## Young's modulus and minimum direct gap of crystals that contain barium

Below are Young's modulus and minimum direct gap of 7 crystals that contain barium, calculated with r2SCAN using GPAW.

```
crystal   structure  Young's modulus (GPa)  minimum direct gap (eV)
BaCd2P2       P-3m1                  86.82                    1.145
BaS       rock salt                  66.12                    2.663
BaLi2Se2     I4/mmm                  59.69                    2.096
BaCl2      fluorite                  33.71                    6.041
BaGaGeH        P3m1                  92.19                    0.511
BaAg2S2       P-3m1                  54.01                    1.297
BaCd2As2      P-3m1                  74.73                    0.653
```

The Young's modulus and the minimum direct gap tend to move in opposite directions: higher Young's modulus, smaller minimum direct gap. Compare BaS and BaAg2S2: the Young's modulus of BaS is higher (66.12 GPa against 54.01 GPa), while its minimum direct gap is larger (2.663 eV against 1.297 eV). At 92.19 GPa, the Young's modulus of BaGaGeH is the highest here. The Young's modulus of BaCl2, 33.71 GPa, is the lowest.